### Calculated lattice parameter c, formation energy and mean nearest-neighbour distance for crystals of the CdI2 type

This table records the lattice parameter c, formation energy and mean nearest-neighbour distance obtained for 8 crystals of the CdI2 type. All values were calculated with PET-OMat-S in UPET 0.3.1.

```json
[
  {"crystal": "V2C", "c (Å)": 4.526, "formation energy (eV/atom)": -0.5185, "mean nearest-neighbour distance (Å)": 2.0261},
  {"crystal": "Nb2B", "c (Å)": 5.043, "formation energy (eV/atom)": -0.3143, "mean nearest-neighbour distance (Å)": 2.2692},
  {"crystal": "AuPd2", "c (Å)": 6.913, "formation energy (eV/atom)": -0.0480, "mean nearest-neighbour distance (Å)": 2.8043},
  {"crystal": "Ga2Cu", "c (Å)": 6.031, "formation energy (eV/atom)": -0.0053, "mean nearest-neighbour distance (Å)": 2.5761},
  {"crystal": "Cu2Au", "c (Å)": 6.345, "formation energy (eV/atom)": 0.0385, "mean nearest-neighbour distance (Å)": 2.5819},
  {"crystal": "FeCo2", "c (Å)": 6.150, "formation energy (eV/atom)": 0.0418, "mean nearest-neighbour distance (Å)": 2.4794},
  {"crystal": "CoGe2", "c (Å)": 5.527, "formation energy (eV/atom)": 0.0676, "mean nearest-neighbour distance (Å)": 2.4149},
  {"crystal": "MnCo2", "c (Å)": 5.980, "formation energy (eV/atom)": 0.0717, "mean nearest-neighbour distance (Å)": 2.4226}
]
```

Crystals with a larger lattice parameter c mostly had a larger mean nearest-neighbour distance as well. One exception was FeCo2: its lattice parameter c was larger than that of Ga2Cu (6.150 Å against 6.031 Å), yet its mean nearest-neighbour distance was smaller (2.4794 Å against 2.5761 Å).